Table of formation energy and mean nearest-neighbour distance for crystals that contain gallium

The following table collects the calculated formation energy and mean nearest-neighbour distance of 11 crystals that contain gallium. The calculations were carried out in SIESTA at the WC level. No calculation enters the mean atomic mass, which is given by the formula of each crystal.

```
crystal            formation energy (eV/atom)  mean atomic mass (u)  mean nearest-neighbour distance (Å)
Sc2AlGaN4 (Cm)                          −1.56                 30.33                                 2.12
Ga2S3 (Cc)                              −0.79                 47.13                                 2.27
AlGa3Ag4O8 (R-3m)                       −1.48                 49.73                                 2.00
Al3Ga3As4P2 (Cm)                        −0.42                 54.31                                 2.41
Al2Ga2As3P (Pm)                         −0.41                 56.14                                 2.43
Ga3As2P (Pmn2_1)                        −0.34                 65.00                                 2.41
GaAs (wurtzite)                         −0.32                 72.32                                 2.46
Ga5InAs5P (Cm)                          −0.30                 72.42                                 2.45
GaInAsP (Cm)                            −0.25                 72.61                                 2.46
Al3GaTe3Se (Immm)                       −0.34                 76.55                                 2.79
Ga3InSb4 (R3m)                          −0.10                101.38                                 2.68
```

The highest formation energy in the table belongs to Ga3InSb4, with −0.10 eV/atom, and the lowest to Sc2AlGaN4, with −1.56 eV/atom. Crystals with a higher formation energy tend to have a higher mean atomic mass as well. Of Ga5InAs5P and Al3GaTe3Se, it is Ga5InAs5P that has the higher formation energy (−0.30 eV/atom, against −0.34 eV/atom for Al3GaTe3Se). Its mean atomic mass, however, is lower: 72.42 u against 76.55 u. The mean formation energy is −0.34 eV/atom over the 6 crystals that contain arsenic and −0.85 eV/atom over the remaining ones.